**Table of effective electron mass, volume per atom and maximum zone-centre phonon frequency without LO shift for crystals that contain nitrogen**

We calculated the effective electron mass, volume per atom and maximum zone-centre phonon frequency without LO shift of 12 crystals that contain nitrogen with PBEsol in Quantum ESPRESSO 7.5. The results are collected in the table.

| crystal | structure | electron mass (mₑ) | volume per atom (Å³) | max. phonon at Γ, no LO shift (cm⁻¹) |
|---|---|---|---|---|
| CaSiN2 | I-42d | 1.3 | 11.895 | 899 |
| HfNF | half-Heusler | 1.1 | 11.197 | 544 |
| ScNO4 | I4_1/amd | 1.0 | 9.462 | 911 |
| ScAl3N4 | P3m1 | 0.9 | 11.354 | 796 |
| Si5GeN8 | I-4 | 0.6 | 9.862 | 937 |
| YGaN2 | I4_1/amd | 0.4 | 12.250 | 632 |
| YGaN2 | R-3m | 0.4 | 11.808 | 586 |
| Sc3In2N5 | I4/mmm | 0.3 | 11.728 | 620 |
| YSc2InN4 | Pmm2 | 0.3 | 12.302 | 592 |
| ScInN2 | I4_1/amd | 0.2 | 11.901 | 506 |
| Al2InN3 | I-4m2 | 0.2 | 11.957 | 716 |
| InAlN2 | Pmn2_1 | 0.2 | 12.699 | 720 |

- The volume per atom and the effective electron mass tend to run in opposite directions: a larger volume per atom usually comes with a smaller effective electron mass.
- The tendency fails for CaSiN2 and Si5GeN8. Although CaSiN2 has the larger volume per atom, 11.895 Å³ against 9.862 Å³, its effective electron mass of 1.3 mₑ is larger than the 0.6 mₑ of Si5GeN8.
- The comparison of YSc2InN4 with ScInN2 likewise departs from the trend: with a larger volume per atom of 12.302 Å³ against 11.901 Å³, YSc2InN4 still has a larger effective electron mass, 0.3 mₑ compared with 0.2 mₑ.
- The volume per atom hardly distinguishes CaSiN2 from YGaN2 (R-3m), at 11.895 Å³ and 11.808 Å³. The effective electron mass, at 1.3 mₑ and 0.4 mₑ, does.